**Table of Young's modulus, elastic constant C44, formation energy and elastic constant C33 for crystals of four elements**

For 12 crystals of four elements we calculated the Young's modulus, elastic constant C44, formation energy and elastic constant C33 with PBEsol in the unnamed code, and the results are gathered in the table below.

| crystal | Young's modulus (GPa) | C44 (GPa) | formation energy (eV/atom) | C33 (GPa) |
|---|---|---|---|---|
| TaAlNiCu (P4mm) | 180.1 | 127.20 | -0.2789 | 235.60 |
| Zn2AlCuTe4 (I-42m) | 64.8 | 33.48 | -0.3461 | 75.11 |
| Al2GaB3Sb6 (P3m1) | 92.1 | 31.79 | 0.3135 | 171.24 |
| AlGaIn4As6 (P3m1) | 74.5 | 23.96 | -0.2236 | 121.34 |
| Zr2TiNbN4 (P4/mmm) | 420.3 | 132.79 | -1.6955 | 598.53 |
| MnGaInTe4 (I-4) | 39.5 | 19.69 | -0.1874 | 41.41 |
| Ba3Hf2PbO9 (P4/mmm) | 228.2 | 79.48 | -2.8661 | 294.79 |
| Ga2InBi2P (P3m1) | 48.9 | 16.54 | 0.0477 | 89.90 |
| Y2ZnNiO6 (R-3) | 135.8 | 37.34 | -2.3332 | 234.62 |
| HfTi2CN2 (P-3m1) | 454.6 | 205.20 | -1.5912 | 488.88 |
| Cu2AgSbSe4 (I-42m) | 50.1 | 24.95 | -0.1222 | 78.03 |
| Mg2GeSnAs4 (I-4) | 60.5 | 32.89 | -0.2484 | 67.99 |

Sorting the table by elastic constant C44 shows the formation energy mostly falling, so crystals with a higher elastic constant C44 usually have a lower formation energy. The tendency does not hold for Al2GaB3Sb6 and MnGaInTe4. Although the elastic constant C44 of Al2GaB3Sb6 is higher (31.79 GPa against 19.69 GPa), its formation energy is higher than that of MnGaInTe4 (0.3135 eV/atom against -0.1874 eV/atom).

If we separate out the 4 crystals that contain gallium, their mean formation energy is -0.0125 eV/atom, against -1.1852 eV/atom for the remainder of the table. Al2GaB3Sb6 shows the highest formation energy in this set, 0.3135 eV/atom, and Ba3Hf2PbO9 the lowest, -2.8661 eV/atom.